# Calculated volume per atom, Poisson's ratio and longitudinal speed of sound of elemental crystals

Using CP2K, I obtained the volume per atom, Poisson's ratio and longitudinal speed of sound of 15 elemental crystals at the rev-vdW-DF2 level. These calculated values are listed in the table.

```
crystal  structure  volume per atom (Å³)  Poisson's ratio  longitudinal speed of sound (km/s)
Sr             hcp                  55.4           0.2638                                2.80
Sr            C2/m                  55.1           0.2546                                2.80
Sn         diamond                  37.2           0.2559                                3.35
Hf             fcc                  22.2           0.2991                                3.55
Si         diamond                  20.3           0.2056                                8.75
Ta             bcc                  18.0           0.3506                                4.13
Au             fcc                  17.5           0.4338                                3.18
Ag             fcc                  17.5           0.3632                                3.70
Ti             hcp                  17.0           0.3488                                6.05
Ti          P6/mmm                  16.8           0.2848                                6.45
Pt             fcc                  15.5           0.3904                                4.07
Pd             fcc                  15.1           0.3759                                4.61
Cu             fcc                  11.9           0.3431                                4.97
Mn             fcc                  10.7           0.3081                                7.30
C          diamond                   5.7           0.0694                               17.93
```

In this set, the volume per atom is largest for Sr (hcp) and smallest for C, at 55.4 Å³ and 5.7 Å³ respectively. As a rule, though not without exception, a crystal with a larger volume per atom has a lower longitudinal speed of sound here. The trend breaks down for Si relative to Pt. Its volume per atom is larger, at 20.3 Å³ against 15.5 Å³, but its longitudinal speed of sound is higher, at 8.75 km/s against 4.07 km/s.